Calculated elastic constant C44, Grüneisen parameter and elastic constant C12 of crystals of space group R-3m that contain oxygen

This table covers 10 crystals of space group R-3m that contain oxygen. For each, it gives the elastic constant C44, Grüneisen parameter and elastic constant C12, calculated with PET-OMAD-S in UPET 0.3.1.

```
crystal	C44 (GPa)	Grüneisen parameter at 300 K	C12 (GPa)
CaMgO2	87.52	1.572	79.18
CoPdO2	53.24	1.290	131.30
NaInO2	42.20	1.327	72.02
YCuO2	36.25	0.433	56.85
KTlO2	30.81	1.705	74.06
NaYO2	26.57	1.397	60.77
CaHgO2	14.36	0.848	36.62
Ba2CuBrO2	10.72	1.110	37.66
BaHgO2	7.05	0.780	30.01
SrHgO2	6.27	0.888	33.26
```

Crystals with a larger Grüneisen parameter tend to have a higher elastic constant C12. An exception is SrHgO2. Its Grüneisen parameter of 0.888 is larger than the 0.433 of YCuO2. Its elastic constant C12 of 33.26 GPa is lower than the 56.85 GPa of YCuO2. Likewise, KTlO2 has a larger Grüneisen parameter than CoPdO2 (1.705 vs. 1.290) but a lower elastic constant C12 (74.06 GPa vs. 131.30 GPa).